Table of longitudinal speed of sound, minimum optical phonon frequency and Debye temperature for crystals of space group Pmm2

The following table holds the longitudinal speed of sound, minimum optical phonon frequency and Debye temperature of 18 crystals of space group Pmm2. The values come from calculations in LAMMPS 22 Jul 2025 with EAM.

```
crystal      longitudinal speed of sound (km/s)  min. optical phonon at Γ (cm⁻¹)  elastic Debye temperature (K)
Ag2AuPd                                     3.8                            64.34                          224.9
AgAuPt2                                     3.8                            58.00                          218.1
AgAuPd2                                     4.0                            66.60                          228.5
Cu4AuPd3                                    4.1                            70.24                          248.1
Fe2Ni3Pt3                                   4.1                            71.23                          265.8
Fe2PdPt                                     4.2                            72.24                          250.2
NiCu2Pt                                     4.3                            84.95                          304.0
Fe3NiPdPt                                   4.3                            58.23                          287.3
FeCoNiPt                                    4.4                            72.68                          292.6
Co3Ni2Pt3                                   4.4                            41.95                          285.2
Fe3CoNi5Pt3                                 4.5                            74.17                          303.8
FeNiCuPd                                    4.6                            82.63                          303.8
Fe3Ni4Pd4Pt                                 4.7                            75.23                          317.4
FeNi2Pd                                     4.8                           113.35                          335.3
Fe3CoNi4Pd4                                 4.8                            79.58                          325.7
CoNiPd2                                     4.8                           107.04                          311.9
Fe2Co2Ni3Pd                                 5.0                           121.56                          360.7
Co4Ni5Cu3                                   5.5                           103.86                          427.3
```

Averaged over the 3 crystals that contain silver, the longitudinal speed of sound is 3.9 km/s. For the remaining crystals it is 4.6 km/s. The Debye temperature and the longitudinal speed of sound tend to rise together: where the Debye temperature is higher, the longitudinal speed of sound is mostly higher as well. Compared with FeCoNiPt, NiCu2Pt has a higher Debye temperature (304.0 K against 292.6 K) but a longitudinal speed of sound that is lower (4.3 km/s against 4.4 km/s). This pair runs against the tendency.